# Computed values: maximum atomic spin moments of crystals that contain carbon

Calculations with PBE in FLEUR gave the maximum atomic spin moments of 16 crystals that contain carbon. These values are collected in the table. All structures had first been relaxed with PBEsol. The mean atomic mass is not a calculated result. It follows from the formula.

| crystal | structure | max. spin moment of an atom (μB) | mean atomic mass (u) |
|---|---|---|---|
| NbMnC | I-4m2 | 2.2 | 53 |
| NbCrCN | R3m | 1.9 | 43 |
| InFe3C | Pm-3m | 1.2 | 59 |
| Ta3VC2 | P6_3/mmc | 0.9 | 103 |
| Mn3CuC | Pm-3m | 2.1 | 48 |
| Ta4CrC5 | R-3m | 1.7 | 84 |
| TaCrC2 | P4/mmm | 2.0 | 64 |
| Ti3CrC2 | P6_3/mmc | 2.2 | 37 |
| AlInFe6C2 | Fm-3m | 1.1 | 50 |
| Mn9Cu3C2N | P-3m1 | 2.0 | 48 |
| GdC | rock salt | 6.9 | 85 |
| Mn6ZnAgC2 | P4/mmm | 2.6 | 53 |
| TiCrCN | Cm | 1.7 | 31 |
| Ti2Fe4PbC | R-3m | 1.0 | 67 |
| Mn6ZnGeC2 | P4/mmm | 2.0 | 49 |
| Cr4CN3 | Cmmm | 1.8 | 33 |

The table shows no clear relation between the mean atomic mass and the maximum atomic spin moment. 3 crystals in the table contain iron. Their mean maximum atomic spin moment is 1.1 μB. The others average 2.3 μB.